Calculations with AM05 in VASP supply the formation energy and lattice parameter a of 6 crystals of space group P-6, and these values make up the table below. Unlike the other columns, the mean atomic mass is not calculated but obtained from the formula of each crystal.

```
crystal      mean atomic mass (u)  formation energy (eV/atom)  a (Å)
Hf3Co3Si2Ge                    93                     -0.8325   6.24
Zr3Co3Si2Ge                    64                     -0.8399   6.29
Ti3Co3Si2Ge                    50                     -0.8169   6.01
Pd6Si2Ge                       85                     -0.7368   6.54
Nb3Co3Si2Ge                    65                     -0.6410   6.18
Ti3Co3SiGe2                    55                     -0.7368   6.03
```

- The largest lattice parameter a in the table belongs to Pd6Si2Ge (6.54 Å), the smallest to Ti3Co3Si2Ge (6.01 Å).
- A general tendency may be observed here: the larger the lattice parameter a, the higher, as a rule, the mean atomic mass.
- Consider, as a counterexample, Zr3Co3Si2Ge and Hf3Co3Si2Ge. The lattice parameter a is 6.29 Å for Zr3Co3Si2Ge and 6.24 Å for Hf3Co3Si2Ge, whereas the mean atomic mass is 64 u and 93 u, so the mean atomic mass of Zr3Co3Si2Ge is lower despite its larger lattice parameter a.
- The series Ti3Co3Si2Ge 6.01 Å, Zr3Co3Si2Ge 6.29 Å, Hf3Co3Si2Ge 6.24 Å differs only in one element, taken from successive rows of the same group. Along it, the lattice parameter a does not vary monotonically.